Minimum direct gap and electron affinity of films that contain arsenic

The table below lists the minimum direct gap and electron affinity of 14 films that contain arsenic, all calculated with MS2 in GPAW. The crystal structures used here had been relaxed beforehand with PBE.

| crystal | crystal structure | film | minimum direct gap (eV) | electron affinity (eV) |
|---|---|---|---|---|
| In2SbAs(10-10) | – | 8 Å, Sb at the surface | 0.3 | 4.029 |
| Ga3SbAsP(11-20) | P3m1 | 6.2 Å | 0.5 | 4.750 |
| InAs(10-10) | – | 8 Å, As at the surface | 0.9 | 4.141 |
| AlGa2SbAs2(100) | I-4m2 | 4.2 Å | 1.2 | 3.936 |
| GaInSbAs(11-20) | P3m1 | 6.6 Å | 1.2 | 4.371 |
| CaGa2As2(11-20) | R-3m | 4.0 Å | 1.4 | 2.984 |
| GaAs(110) | zinc blende | 8.2 Å | 1.4 | 3.964 |
| Ga4As3P(010) | Cm | 8.0 Å | 1.7 | 4.006 |
| Zn2As3I(001) | C2/c | 3.9 Å | 1.7 | 3.747 |
| GaAlAs2(11-20) | R3m | 8.1 Å | 1.7 | 4.087 |
| AlAs(11-20) | wurtzite | 16.2 Å | 2.0 | 3.730 |
| Ga2AsP(100) | Pmn2_1 | 7.9 Å | 2.0 | 3.775 |
| AlGa3As2P2(010) | Cm | 4.0 Å | 2.3 | 3.680 |
| Al2GaAs2P(010) | Cm | 4.0 Å | 2.4 | 3.654 |

Of all the crystals in the table, Ga3SbAsP(11-20) has the largest electron affinity at 4.750 eV, while CaGa2As2(11-20) has the smallest at 2.984 eV. Sorting the table by electron affinity shows the minimum direct gap mostly falling, so crystals with a larger electron affinity usually have a smaller minimum direct gap.

One exception to this is Ga2AsP(100), which has a larger electron affinity than CaGa2As2(11-20) (3.775 eV against 2.984 eV), yet its minimum direct gap of 2.0 eV is larger than the 1.4 eV of CaGa2As2(11-20). Likewise, GaAlAs2(11-20) has a larger electron affinity than AlGa2SbAs2(100), with 4.087 eV against 3.936 eV, and still its minimum direct gap of 1.7 eV is larger than the 1.2 eV found for AlGa2SbAs2(100). For the 4 crystals that contain antimony, the electron affinity averages 4.271 eV, whereas the other crystals come to 3.777 eV on average.